The values in this table are Debye temperature and Grüneisen parameter for 10 crystals of space group Cmcm, calculated in VASP 6.6.1 at the PBEsol level.

```
crystal  elastic Debye temperature (K)  Grüneisen parameter at 300 K
Sn                              182.50                          0.33
K2AuBi                          116.46                          1.36
TiSi2                           723.51                          1.44
ZrNi                            285.21                          1.49
HfSi2                           462.23                          1.49
HfNi                            222.60                          1.58
NiB                             668.88                          1.81
InCl                            150.56                          1.90
InBr                            144.78                          2.07
InI                             140.61                          2.13
```

Of all the entries, TiSi2 comes out with the highest Debye temperature (723.51 K) and K2AuBi with the lowest (116.46 K). In this table there is no clear relation between the Debye temperature and the Grüneisen parameter. The Debye temperature decreases step by step along InCl 150.56 K, InBr 144.78 K, InI 140.61 K, where one element goes down the group.